## Results for crystals that contain cadmium: density, elastic constant C13, formation energy and elastic constant C33

Listed below are the density, elastic constant C13, formation energy and elastic constant C33 of 8 crystals that contain cadmium, each computed at the PET-OMat-S level with UPET 0.3.1.

| crystal | structure | density (g/cm³) | C13 (GPa) | formation energy (eV/atom) | C33 (GPa) |
|---|---|---|---|---|---|
| Cd3CoAgPt3 | P4mm | 13.25 | 96 | -0.0040 | 150 |
| MgCd4S5 | I-4m2 | 4.13 | 47 | -0.8010 | 67 |
| Mg2Cd2HgS5 | P3m1 | 4.20 | 38 | -0.8488 | 83 |
| Mn2CdSb | P-6m2 | 6.81 | 38 | 0.2974 | 64 |
| Cd6TeSe4S | P3m1 | 5.26 | 29 | -0.5857 | 74 |
| CdPbSe2 | P3m1 | 5.68 | 27 | -0.4882 | 50 |
| MgCd3Hg3Te7 | R3m | 6.06 | 20 | -0.3876 | 58 |
| K4CdAs2 | R-3m | 2.51 | 7 | -0.4268 | 32 |

A tendency was seen for the elastic constant C33 to be higher in crystals with a higher elastic constant C13. An exception was MgCd4S5, whose elastic constant C13 of 47 GPa exceeded the 38 GPa of Mg2Cd2HgS5, while its elastic constant C33 of 67 GPa was lower than the 83 GPa of Mg2Cd2HgS5. With 96 GPa, Cd3CoAgPt3 showed the highest elastic constant C13 of all entries. At the other end, the elastic constant C13 of K4CdAs2 was 7 GPa.